### Values of density of states near the Fermi level and net spin moment per atom for crystals that contain lead

Each row holds one of 14 crystals that contain lead. The columns give density of states near the Fermi level and net spin moment per atom. The values come from calculations with PBE in VASP.

\begin{tabular}{lrrr}
\hline
crystal & structure & DOS within 0.2 eV of the Fermi level (states/eV per atom) & net moment per atom (μB) \\
\hline
NbFePb2O6 & Amm2 & 0.26 & 0.43 \\
HfRuPb2O6 & Fm-3m & 0.29 & 0.20 \\
ZrRuPb2O6 & P4/mmm & 0.30 & 0.21 \\
ZrVPb2S6 & P-3m1 & 0.31 & 0.07 \\
NbRuPb2O6 & I4/m & 0.34 & 0.10 \\
SrRu2PbO6 & I-42m & 0.49 & 0.35 \\
Ru2SnPbO6 & P4/mmm & 0.53 & 0.30 \\
CdFe4PbB4 & Cmmm & 0.57 & 0.45 \\
TaFePb2S6 & Fm-3m & 0.61 & 0.43 \\
Mn6GaPbC2 & P4/mmm & 0.77 & 0.89 \\
YCo2Pb2 & I4/mmm & 0.81 & 0.29 \\
CrPb & NiAs type & 0.81 & 1.73 \\
FePb2 & rutile & 1.07 & 0.45 \\
Co6PbSb & P4/mmm & 1.64 & 0.68 \\
\hline
\end{tabular}

The net spin moment per atom ranges from 0.07 μB for ZrVPb2S6 to 1.73 μB for CrPb. Where the net spin moment per atom is larger, the density of states near the Fermi level is usually higher too. One exception is NbFePb2O6. Its net spin moment per atom of 0.43 μB exceeds the 0.10 μB of NbRuPb2O6. Its density of states near the Fermi level, 0.26 states/eV per atom, is nevertheless lower than the 0.34 states/eV per atom of NbRuPb2O6. In the table, 5 crystals contain ruthenium. Their mean net spin moment per atom is 0.23 μB, against 0.60 μB for the rest.